### Crystals of space group I-4 that contain nitrogen: band gaps

The table lists the band gaps of 7 crystals of space group I-4 that contain nitrogen, calculated with PBE in Quantum ESPRESSO. The crystal structures were relaxed beforehand with PBEsol, a different method from the one used for these values. One column is not a calculated result: the mean atomic mass, which is fixed by the formula. Keep in mind that PBE usually gives band gaps smaller than those measured.

```
crystal	mean atomic mass (u)	band gap (eV)
BNO4	14.80	6.54
AlNO4	17.50	5.95
ScNO4	20.49	2.94
NaLiAsPN4	23.98	4.03
GaNO4	24.62	4.36
HfGe5N8	46.69	1.53
Ga5Sb4N	84.97	0.00
```

For the band gap, the extremes are BNO4 at 6.54 eV and Ga5Sb4N at 0.00 eV. A higher mean atomic mass mostly goes with a smaller band gap in this table. Compare GaNO4 with ScNO4. The mean atomic mass of GaNO4 is higher (24.62 u against 20.49 u), while its band gap is larger (4.36 eV against 2.94 eV). Grouping the crystals helps here: the 4 that contain oxygen have a mean band gap of 4.95 eV, the rest a mean of 1.85 eV. For BNO4 6.54 eV, AlNO4 5.95 eV, GaNO4 4.36 eV, where a single element moves down its group, the band gap falls every time.